For 12 crystals that contain copper the effective electron mass and effective hole mass were computed with r2SCAN, using the unnamed code, and the results are listed below. Keep in mind that the average atomic mass is simply worked out from the formula and involves no calculation of the crystal.

```
crystal	structure	mean atomic mass (u)	electron mass (mₑ)	hole mass (mₑ)
Cu2SeC2SN2	Pm	36.3	1.73	0.61
CuAgBr2	P3m1	82.8	0.19	0.76
ZnCu2GeSe4	I-4	72.6	0.06	0.15
Al3CuP2Se2	P-4m2	45.5	0.41	0.67
Cu2HgSiS4	I-42m	60.5	0.18	0.46
Zn2AlCuTe4	I-42m	91.5	0.13	0.32
CuAg2PS4	I-4	54.8	0.23	0.90
BeCu2GeTeSe3	P1	71.7	0.25	0.22
Ga2Cu2TeS3	C2	61.3	0.15	0.34
NaCuH2S2	C2	25.4	0.63	1.94
NaCuH2O2	C2	20.1	1.05	2.47
Cu8SeO3	F-43m	52.9	0.67	0.50
```

The effective electron mass and the mean atomic mass broadly run in opposite directions here. A larger effective electron mass usually means a lower mean atomic mass, though not in every case. CuAgBr2 and Ga2Cu2TeS3 are a case where the trend breaks. Although CuAgBr2 has the larger effective electron mass, at 0.19 mₑ versus 0.15 mₑ, its mean atomic mass is higher, at 82.8 u versus 61.3 u. The effective electron mass is largest for Cu2SeC2SN2, with 1.73 mₑ, and smallest for ZnCu2GeSe4, with 0.06 mₑ.